**Results for crystals of three elements: Young's modulus and volume per atom**

Listed below are 14 crystals of three elements with their Young's modulus and volume per atom. All values were calculated with PBE+D3(BJ), using the unnamed code.

\begin{tabular}{lrrr}
\hline
crystal & structure & Young's modulus (GPa) & volume per atom (Å³) \\
\hline
Sb2TeSe & P3m1 & 69 & 28.907 \\
TiTeS & P6\_3mc & 37 & 22.324 \\
Be2I3Br & Cm & 15 & 31.968 \\
GaIn3Se4 & Pm & 40 & 27.993 \\
Bi3SbSe6 & R-3m & 60 & 27.697 \\
Bi3SbS6 & R-3m & 59 & 25.036 \\
ZrPtS4 & P-1 & 46 & 20.413 \\
Bi4TeSe5 & R3m & 61 & 28.951 \\
ZrSeS & C2/m & 65 & 23.161 \\
VSnSe4 & P-3m1 & 49 & 22.382 \\
W2Te3Se & P-3m1 & 100 & 23.112 \\
LiAsF4 & C2/m & 34 & 13.130 \\
Mo2Te3Se & P3m1 & 94 & 22.982 \\
Zr2Se3S & P-3m1 & 44 & 23.561 \\
\hline
\end{tabular}

In this set, the volume per atom does not follow the Young's modulus in any clear way. At the top of the range in volume per atom stands Be2I3Br, with 31.968 Å³. At the bottom stands LiAsF4, with 13.130 Å³.